Crystals that contain phosphorus and their net spin moment per atom, degree of spin polarisation near the Fermi level, formation energy and Fermi velocity

This section reports the net spin moment per atom, degree of spin polarisation near the Fermi level, formation energy and Fermi velocity of 8 crystals that contain phosphorus. The values were computed at the PBEsol level using GPAW.

```
crystal  structure  net moment per atom (μB)  degree of spin polarisation (%)  formation energy (eV/atom)  mean Fermi velocity (×10⁵ m/s)
Mn2PI         R-3m                     1.300                            30.91                       -0.13                            2.46
MnMoP2       P-3m1                     0.342                             3.33                       -0.64                            3.94
KTiPBr         R3m                     0.250                            90.88                       -0.94                            0.97
MnWAsP        P3m1                     0.457                             1.08                       -0.29                            3.48
Fe2PI         R-3m                     0.483                            41.54                       -0.08                            2.03
VMnP2        P-3m1                     0.292                            11.32                       -0.73                            2.53
MnSnPN        P3m1                     0.463                            25.70                        0.06                            3.11
Mn2AsP       P-6m2                     1.040                            19.79                       -0.35                            3.09
```

In general, the degree of spin polarisation near the Fermi level falls as the Fermi velocity rises, though not in every case. MnSnPN and VMnP2 run against this tendency. MnSnPN has the higher Fermi velocity (3.11 ×10⁵ m/s against 2.53 ×10⁵ m/s), yet its degree of spin polarisation near the Fermi level is higher (25.70 % against 11.32 %). The Fermi velocity ranges from 0.97 ×10⁵ m/s for KTiPBr to 3.94 ×10⁵ m/s for MnMoP2.